With AM05 in SIESTA 5.4.2, the effective electron mass and lattice parameter a were calculated for 7 crystals with the rock-salt structure. The table collects the results. Of the listed quantities, only the mean atomic mass is not a calculated result, since the formula fixes it.

```
crystal  mean atomic mass (u)  electron mass (mₑ)   a (Å)
CaO                     28.04               0.544  4.7893
RbF                     52.23               0.474  5.6979
CsF                     75.95               0.409  6.0380
CaTe                    83.84               0.318  6.3200
SrTe                   107.61               0.302  6.6445
BaTe                   132.47               0.306  6.9841
PbTe                   167.40               0.128  6.4930
```

On the whole, mean atomic mass and effective electron mass move in opposite directions: where the mean atomic mass is higher, the effective electron mass tends to be smaller. One exception is BaTe: its mean atomic mass is higher than that of SrTe (132.47 u against 107.61 u), yet its effective electron mass is larger, at 0.306 mₑ against 0.302 mₑ. In the series CaTe 0.318 mₑ, SrTe 0.302 mₑ, BaTe 0.306 mₑ, only one element changes, moving down its group, and the effective electron mass goes up at some steps and down at others.